**Maximum zone-centre phonon frequency without LO shift, Poisson's ratio and transverse speed of sound of crystals of space group P-3m1**

The table lists maximum zone-centre phonon frequency without LO shift, Poisson's ratio and transverse speed of sound for 9 crystals of space group P-3m1. All values were calculated with PET-OMat-S in UPET.

| crystal | max. phonon at Γ, no LO shift (cm⁻¹) | Poisson's ratio | transverse speed of sound (km/s) |
|---|---|---|---|
| Mg3Bi2 | 214 | 0.355 | 1.5 |
| CuAu3Sn4 | 205 | 0.354 | 1.5 |
| CrNiAs2 | 270 | 0.299 | 2.6 |
| Y2O3 | 485 | 0.369 | 2.7 |
| Ba2LaAl3O9 | 630 | 0.298 | 3.5 |
| NiMoP2 | 367 | 0.271 | 3.9 |
| CrMo3N4 | 590 | 0.238 | 4.8 |
| CrMoN2 | 600 | 0.223 | 4.8 |
| Ti2CrN3 | 557 | 0.266 | 4.8 |

On the whole, transverse speed of sound follows maximum zone-centre phonon frequency without LO shift: where the maximum zone-centre phonon frequency without LO shift is higher, the transverse speed of sound tends to be higher. Compare Ba2LaAl3O9 with Ti2CrN3. Ba2LaAl3O9 has the higher maximum zone-centre phonon frequency without LO shift, 630 cm⁻¹ against 557 cm⁻¹, and still its transverse speed of sound of 3.5 km/s is lower than the 4.8 km/s of Ti2CrN3. The mean maximum zone-centre phonon frequency without LO shift is 582 cm⁻¹ among the 3 crystals that contain nitrogen and 362 cm⁻¹ among the others.